## The maximum gap near the Fermi level and maximum atomic spin moment of bromine vacancies

Here we collect calculated values of the maximum gap near the Fermi level and maximum atomic spin moment for 14 bromine vacancies. Every value comes from PBEsol calculations run in GPAW.

```
crystal,crystal structure,defect,max. gap near the Fermi level (eV),max. spin moment of an atom (μB)
Cs2BrCl,P4/mmm,"Br vacancy, +1.2% biaxial strain in the (001) plane, cell of 31 atoms",3.8,0.01
CsBr,rock salt,"Br vacancy, cell of 31 atoms",3.7,0.01
Cs5Br2Cl3,Cmmm,"Br vacancy, cell of 29 atoms",3.6,0.01
K2BrCl,P4/mmm,"Br vacancy, cell of 31 atoms",3.6,0.01
Cs2IBr,I4/mmm,"Br vacancy, −0.8% biaxial strain in the (001) plane, cell of 31 atoms",3.5,0.00
CaBrF,P4/nmm,"Br vacancy, cell of 23 atoms",3.4,0.02
BaIBr,–,"Br vacancy, sheet, cell of 35 atoms",3.3,0.02
NaBr,rock salt,"Br vacancy, cell of 31 atoms",3.3,0.01
LiBr,wurtzite,"Br vacancy, cell of 35 atoms",3.2,0.02
Cs3RbI2Br2,R-3m,"Br vacancy, cell of 31 atoms",3.2,0.01
CaBr2,P4_2/mnm,"Br vacancy, cell of 23 atoms",3.0,0.03
RbMgHBr2,Pmmm,"Br vacancy, cell of 29 atoms",2.7,0.03
Li2IBr,P3m1,"Br vacancy, cell of 35 atoms",2.5,0.03
MgSn2Br6,P-31m,"Br vacancy, cell of 26 atoms",0.8,0.13
```

There is a tendency, rather than a strict rule, for a larger maximum gap near the Fermi level to accompany a smaller maximum atomic spin moment. Compare the Br vacancy in Cs2BrCl with the Br vacancy in Cs2IBr. The maximum gap near the Fermi level is 3.8 eV for the Br vacancy in Cs2BrCl and 3.5 eV for the Br vacancy in Cs2IBr, so the Br vacancy in Cs2BrCl has the larger maximum gap near the Fermi level, but its maximum atomic spin moment is larger: 0.01 μB against 0.00 μB. For the maximum gap near the Fermi level, the extremes are the Br vacancy in Cs2BrCl (3.8 eV) and the Br vacancy in MgSn2Br6 (0.8 eV), the former being the largest and the latter the smallest.